# Calculated density and volume per atom for crystals of space group P6/mmm

We calculate the density and volume per atom of 19 crystals of space group P6/mmm with r2SCAN, running VASP 6.6.1, and collect the results in this table. The mean atomic mass column needs only the formula of each crystal, not a calculation.

| crystal | density (g/cm³) | mean atomic mass (u) | volume per atom (Å³) |
|---|---|---|---|
| RhPb | 12.24 | 155.1 | 21.038 |
| CaPt5 | 15.45 | 169.2 | 18.190 |
| ZrTi3B8 | 4.93 | 26.8 | 9.024 |
| FeSn | 7.90 | 87.3 | 18.354 |
| YbPd5 | 11.08 | 117.5 | 17.614 |
| Zr4Al3 | 5.37 | 63.7 | 19.703 |
| CaLi5 | 0.82 | 12.5 | 25.141 |
| LuCo3B2 | 9.93 | 62.2 | 10.409 |
| LaPt3B | 13.88 | 147.0 | 17.585 |
| WB2 | 12.97 | 68.5 | 8.769 |
| YNi4B | 7.61 | 55.7 | 12.169 |
| BaSi2 | 4.28 | 64.5 | 24.997 |
| RbIn3Se2 | 5.53 | 98.0 | 29.431 |
| ScPt5 | 16.08 | 170.1 | 17.559 |
| BaPb5 | 9.75 | 195.6 | 33.317 |
| Sr2PtGe3 | 4.80 | 98.0 | 33.945 |
| SrCu5 | 7.12 | 67.6 | 15.745 |
| SrIn2 | 5.65 | 105.8 | 31.061 |
| SrCaPt10 | 15.59 | 173.2 | 18.444 |

Crystals with a higher mean atomic mass mostly have a higher density as well. Sr2PtGe3 breaks the pattern relative to LuCo3B2. Its mean atomic mass is higher (98.0 u against 62.2 u), while its density is lower (4.80 g/cm³ against 9.93 g/cm³). Density equals mean atomic mass over volume per atom. The mean atomic mass is higher for Sr2PtGe3, but its volume per atom of 33.945 Å³ exceeds the 10.409 Å³ of LuCo3B2, so Sr2PtGe3 has the lower density. For the 5 crystals that contain platinum, the density averages 13.16 g/cm³, compared with 7.51 g/cm³ for the rest.